The rows hold 9 crystals that contain niobium. Their density of states near the Fermi level and Fermi velocity are calculated values, obtained with LDA in Elk 10.4.9. PBEsol was used for the relaxation that preceded these calculations.

| crystal | DOS within 0.2 eV of the Fermi level (states/eV per atom) | mean Fermi velocity (×10⁵ m/s) |
|---|---|---|
| TaNbP2 (P-6m2) | 0.18 | 3.60 |
| NbN (NiAs type) | 0.20 | 4.81 |
| NbP (WC type) | 0.26 | 3.12 |
| NbB2 (P6/mmm) | 0.33 | 8.30 |
| TiNbN (P3m1) | 0.34 | 2.81 |
| NbP (P6_3/mmc) | 0.50 | 4.30 |
| NbMo2 (CdI2 type) | 0.54 | 7.59 |
| TaNbMo2 (P2/m) | 0.63 | 6.42 |
| NbNiSi (half-Heusler) | 0.93 | 3.14 |

No clear link between Fermi velocity and density of states near the Fermi level appears here. At the top for density of states near the Fermi level stands NbNiSi, with 0.93 states/eV per atom. At the bottom stands TaNbP2, with 0.18 states/eV per atom. Compare NbP (WC type) (Fermi velocity 3.12 ×10⁵ m/s, density of states near the Fermi level 0.26 states/eV per atom) with NbNiSi (Fermi velocity 3.14 ×10⁵ m/s, density of states near the Fermi level 0.93 states/eV per atom). The Fermi velocity is nearly equal, the density of states near the Fermi level is not.